This entry collects the formation energy and mean nearest-neighbour distance of 6 crystals of space group Fm-3. All values come from PBEsol calculations run in VASP.

```
crystal	formation energy (eV/atom)	mean nearest-neighbour distance (Å)
V12CdHgGe2	-0.05	2.38
Nb12Bi3Sb	-0.11	2.71
V12FeCoNi2	-0.20	2.36
Nb12Al2GaSn	-0.20	2.62
Nb12BiSb3	-0.27	2.69
V12Si2GeSn	-0.37	2.37
```

No crystal here exceeds Nb12Bi3Sb in mean nearest-neighbour distance, and none falls below V12FeCoNi2, whose value of 2.36 Å compares with 2.71 Å for Nb12Bi3Sb. Across these crystals, knowing the mean nearest-neighbour distance says little about the formation energy.